# Table of maximum shift of a host atom, defect formation energy and outward shift of the neighbours: aluminium vacancies

For this table we calculated the maximum shift of a host atom, defect formation energy and outward shift of the neighbours of 11 aluminium vacancies, using PBE as implemented in Quantum ESPRESSO.

```
crystal    crystal structure                                                                  defect  max. shift of a host atom (Å)  defect formation energy (eV)  mean outward shift of neighbours (Å)
Ti4AlGeC2              P-6m2  Al vacancy, −1.2% biaxial strain in the (0001) plane, cell of 31 atoms                           0.02                          2.99                                 0.001
KLaAl8                  C2/m                              Al vacancy (site 3 of 4), cell of 29 atoms                           0.33                          0.84                                -0.174
Al2PN                   P3m1                              Al vacancy (4-fold site), cell of 35 atoms                           0.46                          2.44                                 0.207
BaAlGe                 P-6m2                                            Al vacancy, cell of 23 atoms                           0.14                          0.95                                -0.100
Zr10Al6O               P-31m                                            Al vacancy, cell of 33 atoms                           0.27                          2.16                                -0.051
AlGaCu2S4                I-4                                            Al vacancy, cell of 31 atoms                           0.16                          3.82                                -0.046
Al3Ni2                 P-3m1                              Al vacancy (6-fold site), cell of 29 atoms                           0.06                          1.82                                -0.057
Al6C3N2                 R-3m                      Al vacancy (next to 1 C and 3 N), cell of 32 atoms                           0.76                          5.37                                 0.147
AlSb             zinc blende                                            Al vacancy, cell of 31 atoms                           0.20                          2.37                                -0.203
La2CrAlO6                R-3                                            Al vacancy, cell of 39 atoms                           0.19                          6.54                                 0.173
YScAlN3                 P3m1                                            Al vacancy, cell of 23 atoms                           0.16                          7.39                                 0.144
```

Crystals with a higher defect formation energy tend to have a larger outward shift of the neighbours as well, though not in every case. One exception is the Al vacancy in YScAlN3. Its defect formation energy is higher than that of the Al vacancy in Al2PN (7.39 eV against 2.44 eV), yet its outward shift of the neighbours is smaller (0.144 Å against 0.207 Å).

For the defect energies, the defects are neutral and atoms are taken from or returned to the pure elements.